### Values of formation energies for crystals that contain potassium

Calculations with PBE, performed in Quantum ESPRESSO, provide the formation energies of the 10 crystals that contain potassium shown below. The mean atomic mass is not a calculated result but follows directly from the chemical formula.

```json
[
  {"crystal": "Rb2KCrF6", "structure": "Fm-3m", "mean atomic mass (u)": 38, "formation energy (eV/atom)": -2.825},
  {"crystal": "K2ClF", "structure": "Pma2", "mean atomic mass (u)": 33, "formation energy (eV/atom)": -2.269},
  {"crystal": "K4NbSbO6", "structure": "P3", "mean atomic mass (u)": 39, "formation energy (eV/atom)": -1.817},
  {"crystal": "KSn2BiO6", "structure": "Amm2", "mean atomic mass (u)": 58, "formation energy (eV/atom)": -1.439},
  {"crystal": "KIO4", "structure": "I4_1/a", "mean atomic mass (u)": 38, "formation energy (eV/atom)": -0.708},
  {"crystal": "K2LiAs", "structure": "Cmcm", "mean atomic mass (u)": 40, "formation energy (eV/atom)": -0.466},
  {"crystal": "K4Ag2BiSb", "structure": "Amm2", "mean atomic mass (u)": 88, "formation energy (eV/atom)": -0.380},
  {"crystal": "Cs3KAg2BiSb", "structure": "Pm", "mean atomic mass (u)": 123, "formation energy (eV/atom)": -0.367},
  {"crystal": "K4SbP2", "structure": "Cmcm", "mean atomic mass (u)": 49, "formation energy (eV/atom)": -0.367},
  {"crystal": "K5AuSeC", "structure": "R3m", "mean atomic mass (u)": 60, "formation energy (eV/atom)": -0.007}
]
```

Crystals with a higher formation energy generally have a higher mean atomic mass as well. Against this tendency, the mean atomic mass of K2LiAs is lower than that of KSn2BiO6, 40 u as opposed to 58 u, even though K2LiAs has the higher formation energy of the two (-0.466 eV/atom as opposed to -1.439 eV/atom). Of the crystals listed, K5AuSeC has the highest formation energy, at -0.007 eV/atom, and Rb2KCrF6 has the lowest, at -2.825 eV/atom.